MACE calculations at the MACE-MPA-0 level provide the estimated Vickers hardnesses listed here for 9 crystals of space group Pmm2. Mean atomic masses in the table follow from the formulas and are not results of the calculations.

| crystal | mean atomic mass (u) | estimated Vickers hardness (GPa) |
|---|---|---|
| Si3GeSnC3 | 38.95 | 9.2 |
| Al3InSbAs2P | 62.29 | 4.4 |
| AlGaSbP | 62.36 | 5.0 |
| GaIn3P4 | 67.26 | 4.7 |
| Ga2In2SbAsP2 | 78.46 | 4.0 |
| GaIn3As3N | 81.62 | 3.4 |
| GaIn3As4 | 89.23 | 3.4 |
| AlGaIn2Sb4 | 101.67 | 3.1 |
| GaIn3Sb4 | 112.65 | 2.9 |

Of all entries, Si3GeSnC3 has the highest estimated Vickers hardness, at 9.2 GPa, and GaIn3Sb4 the lowest, at 2.9 GPa. Crystals with a higher estimated Vickers hardness mostly have a lower mean atomic mass. Compared with Al3InSbAs2P, AlGaSbP has the higher estimated Vickers hardness (5.0 GPa against 4.4 GPa), yet its mean atomic mass, at 62.36 u against 62.29 u, is higher. The series GaIn3P4 4.7 GPa, GaIn3As4 3.4 GPa, GaIn3Sb4 2.9 GPa changes one element down a group, and each step lowers the estimated Vickers hardness.